The following table summarises calculated band gaps for 13 crystals of space group Cm, obtained with r2SCAN+D3(BJ) in the unnamed plane-wave code. The crystal structures were not relaxed with the method used for the properties but, in a preceding step, with r2SCAN. Of the quantities in the table, the mean atomic mass is the one that follows from the formula rather than from a calculation.

\begin{tabular}{lrr}
\hline
crystal & band gap (eV) & mean atomic mass (u) \\
\hline
NbAl2SbO8 & 3.759 & 33.1 \\
MgCdS2 & 2.603 & 50.2 \\
Mg2Cd2Te3S & 1.661 & 86.0 \\
MgCd4Te4S & 1.353 & 101.6 \\
La4C4S3O & 2.281 & 59.7 \\
NbIn2SbO8 & 2.566 & 47.7 \\
ScAlO3 & 3.583 & 24.0 \\
Ga6As3P2N & 0.000 & 59.9 \\
NbGa2SbO8 & 3.266 & 40.2 \\
Mg2Zn3CdO6 & 1.619 & 37.8 \\
ScGaO3 & 3.479 & 32.5 \\
Ge11Sn3 & 0.000 & 82.5 \\
MgCdTe2 & 2.035 & 98.0 \\
\hline
\end{tabular}

The band gap decreases monotonically along NbAl2SbO8 3.759 eV, NbGa2SbO8 3.266 eV, NbIn2SbO8 2.566 eV, in which one element is replaced by the next heavier member of its group. Sorting the crystals by band gap reveals a general tendency for the mean atomic mass to be lower where the band gap is larger.

Comparing MgCdS2 with Mg2Zn3CdO6 shows a departure from the tendency: MgCdS2 has the larger band gap (2.603 eV versus 1.619 eV) but the higher mean atomic mass (50.2 u versus 37.8 u). MgCdTe2 and Ga6As3P2N also go against the tendency. Although the band gap of MgCdTe2 is larger (2.035 eV compared with 0.000 eV for Ga6As3P2N), its mean atomic mass of 98.0 u is higher than the 59.9 u found for Ga6As3P2N.